**Crystals that contain beryllium, with maximum zone-centre phonon frequency without LO shift, mean nearest-neighbour distance and shear modulus**

We calculated the maximum zone-centre phonon frequency without LO shift, mean nearest-neighbour distance and shear modulus of 13 crystals that contain beryllium with PET-OMat-S, using UPET 0.3.1. The table collects the results.

| crystal | structure | max. phonon at Γ, no LO shift (cm⁻¹) | mean nearest-neighbour distance (Å) | shear modulus (GPa) |
|---|---|---|---|---|
| Be12Ni | I4/mmm | 885 | 2.14 | 74 |
| HfBe12 | I4/mmm | 801 | 2.18 | 130 |
| Be3Cd2TeS4 | R3m | 605 | 2.25 | 25 |
| Be3HgSe2S2 | R3m | 602 | 2.21 | 35 |
| Zn4Be4SeS7 | P3m1 | 600 | 2.20 | 40 |
| Be3HgTe2S2 | P3m1 | 598 | 2.29 | 30 |
| CsBe4P3 | P4/mmm | 581 | 2.37 | 38 |
| Zn3BeSeS3 | P3m1 | 519 | 2.31 | 35 |
| BeCdSi2P4 | I-4 | 517 | 2.28 | 50 |
| ZnBeTeSe | P3m1 | 495 | 2.36 | 31 |
| Mg2BeCd2Te5 | R3m | 450 | 2.72 | 14 |
| ZnBeCd2Se4 | Pmm2 | 446 | 2.43 | 23 |
| BeHg2Te3 | Imm2 | 425 | 2.60 | 18 |

Crystals with a higher shear modulus mostly have a smaller mean nearest-neighbour distance. Compare CsBe4P3 and Be3Cd2TeS4. The shear modulus of CsBe4P3 is higher, 38 GPa against 25 GPa, but its mean nearest-neighbour distance is larger: 2.37 Å against 2.25 Å. The shear modulus ranges from 14 GPa for Mg2BeCd2Te5 up to 130 GPa for HfBe12.